**Summary: surface energy and mean nearest-neighbour distance of films with (0001) faces**

The table lists the surface energy and mean nearest-neighbour distance of 12 films with (0001) faces, which I calculated with MACE-MPA-0 in MACE 0.3.16.

```
crystal      crystal structure    film  surface energy (J/m²)  mean nearest-neighbour distance (Å)
Ti(0001)                P6/mmm   4.7 Å                  2.333                                 2.58
NbW4(0001)                R-3m  13.9 Å                  3.923                                 2.71
Cu3Sn(0001)           P6_3/mmc   6.5 Å                  0.822                                 2.65
Na3Sb(0001)           P6_3/mmc   4.7 Å                  0.243                                 3.14
Si3N4(0001)             P6_3/m   5.9 Å                  2.603                                 1.67
Zn(0001)                   hcp   7.4 Å                  0.338                                 2.65
La2O3(0001)              P-3m1  12.1 Å                  0.661                                 2.43
Y2O3(0001)               P-3m1  11.8 Å                  0.757                                 2.29
Fe2Ni(0001)          CdI2 type   7.2 Å                  2.539                                 2.37
WMo3(0001)                R-3m   3.7 Å                  3.094                                 2.47
Co(0001)                   hcp   4.0 Å                  2.244                                 2.45
Ga2O3(0001)               R-3c  13.4 Å                  0.987                                 1.91
```

Knowing the surface energy of a crystal here says little about its mean nearest-neighbour distance. Na3Sb(0001) has the largest mean nearest-neighbour distance in the table (3.14 Å), and Si3N4(0001) has the smallest mean nearest-neighbour distance (1.67 Å).